**Cadmium-doped crystals: calculated substitution energy and distance to the site's neighbours**

Listed below are 9 cadmium-doped crystals together with their substitution energy and distance to the site's neighbours, as calculated with PBEsol in VASP.

```
crystal     crystal structure                      defect  substitution energy (eV)  mean distance to neighbours (Å)
HfSiO4               I4_1/amd  Cd-doped, cell of 36 atoms                    12.147                           2.3135
LaAlO3                   R-3c  Cd-doped, cell of 40 atoms                     8.580                           2.1351
InN                  wurtzite  Cd-doped, cell of 36 atoms                     2.205                           2.2340
In3TlN4                  P3m1  Cd-doped, cell of 32 atoms                     2.118                           2.2340
Sc3InN4                P4/mmm  Cd-doped, cell of 32 atoms                     1.571                           2.3418
AlGaAg2Se4                I-4  Cd-doped, cell of 32 atoms                     1.032                           2.6069
Li4Zn4As3P              P-43m  Cd-doped, cell of 24 atoms                     0.269                           2.6298
Zn8Ag5                  I-43m  Cd-doped, cell of 26 atoms                     0.131                           2.8735
Zn2TeSe                  P3m1  Cd-doped, cell of 36 atoms                     0.040                           2.6868
```

The distance to the site's neighbours is largest for Cd-doped Zn8Ag5 (2.8735 Å) and smallest for Cd-doped LaAlO3 (2.1351 Å). There is a general tendency for the distance to the site's neighbours to be smaller where the substitution energy is higher. The tendency breaks down for Cd-doped HfSiO4 and Cd-doped InN: Cd-doped HfSiO4 has the higher substitution energy of the two (12.147 eV against 2.205 eV), yet its distance to the site's neighbours (2.3135 Å) is larger than that of Cd-doped InN (2.2340 Å). Averaged over the 3 crystals that contain zinc, the distance to the site's neighbours is 2.7300 Å, compared with 2.3109 Å for the remaining ones.

Here the defects carry no charge, and their energies assume that atoms are exchanged with the pure elements.